For 12 crystals of two elements, the table gives the minimum direct gaps. These are calculated values, obtained with PBE in GPAW 26.7.0 with local orbitals. The mean atomic mass is not a calculated result. It follows directly from the chemical formula.

| crystal | structure | minimum direct gap (eV) | mean atomic mass (u) |
|---|---|---|---|
| InP | wurtzite | 0.5 | 73 |
| LiI | rock salt | 4.2 | 67 |
| ZnSe | wurtzite | 1.2 | 72 |
| CdS | wurtzite | 1.1 | 72 |
| Zn3P2 | Ia-3 | 0.4 | 52 |
| ZrO2 | P4_2/nmc | 3.9 | 41 |
| Si5Sn | P3m1 | 0.4 | 43 |
| SiO2 | I4_1/amd | 6.2 | 20 |
| TiO2 | P3_121 | 3.3 | 27 |
| SiC | zinc blende | 4.6 | 20 |
| SiO2 | P3_221 | 6.1 | 20 |
| BaS2 | Cmmm | 1.6 | 67 |

Averaged over the 4 crystals that contain oxygen, the minimum direct gap is 4.9 eV, compared with 1.8 eV for the rest. Looking down the table, you will see that a smaller minimum direct gap mostly comes with a higher mean atomic mass, although not in every case. A case that breaks the pattern is ZnSe. Its mean atomic mass of 72 u is higher than the 52 u of Zn3P2, and yet its minimum direct gap, at 1.2 eV, is larger than the 0.4 eV of Zn3P2.